Films that contain oxygen: band gap and electron affinity

Here are 15 films that contain oxygen with their band gap and electron affinity. The values come from HSE06@PBE calculations run in GPAW. The geometries used here were relaxed with PBEsol first.

```
crystal        crystal structure                   film  band gap (eV)  electron affinity (eV)
Y2O3(0001)                  R-3c                 12.4 Å            3.7                   0.961
LaAgO2(11-20)               R-3m                  7.6 Å            3.9                   1.438
CsSbO2(001)                 C2/c                  7.1 Å            3.6                   1.578
Mg2P2O7(110)                C2/m                 15.0 Å            6.8                   1.898
LiNbO3(0001)                 R-3                  9.5 Å            6.0                   1.946
ZrO2(101)               P4_2/nmc                 11.8 Å            5.7                   2.267
Mg3Zn2O5(010)               Immm                  6.4 Å            4.1                   2.386
HfO2(100)                      –  8 Å, O at the surface            5.9                   2.517
Si2N2O(010)               Cmc2_1                 11.0 Å            4.6                   2.910
Mg2CdO3(010)                Immm                  4.4 Å            3.2                   2.995
LiGaO2(001)             P4_12_12                  4.8 Å            4.2                   3.161
SiO2(100)                 rutile                 18.9 Å            6.7                   3.248
MgZnO2(11-20)               R-3m                  4.5 Å            1.9                   3.726
SiGeO4(001)               P2_1/c                  9.4 Å            4.5                   4.048
Cd2SnO4(010)                Pbam                 10.0 Å            2.0                   5.155
```

The electron affinity runs from 0.961 eV for Y2O3(0001) up to 5.155 eV for Cd2SnO4(010). There is no clear trend linking electron affinity to band gap among these crystals.